Calculations with revTPSS in VASP gave the band gaps shown here. The table contains 8 crystals that contain sulfur. The structures used here come from an earlier relaxation with r2SCAN. The mean atomic mass was taken from the formula, not from the calculations.

```
crystal           mean atomic mass (u)  band gap (eV)
Hg5Se2S3 (I-4m2)                125.71            0.0
InAuS2 (I-42d)                   93.98            0.0
Cd5Se2S3 (I-4m2)                 81.62            1.0
ZnCdSeS (Pmm2)                   72.21            1.1
Zn5Se2S3 (I-4m2)                 58.10            1.8
KInS2 (R-3m)                     54.51            2.2
RbCr5S8 (C2/m)                   42.99            0.6
BPS4 (I-4)                       28.34            2.7
```

- Consider the series Zn5Se2S3 1.8 eV, Cd5Se2S3 1.0 eV, Hg5Se2S3 0.0 eV. One element moves down its group, and the band gap falls at every step.
- The mean atomic mass and the band gap tend to move in opposite directions. Where the mean atomic mass is higher, the band gap is mostly smaller.
- Against the trend, the band gap of ZnCdSeS is larger than that of RbCr5S8, at 1.1 eV against 0.6 eV. This holds although the mean atomic mass of ZnCdSeS is higher, at 72.21 u against 42.99 u.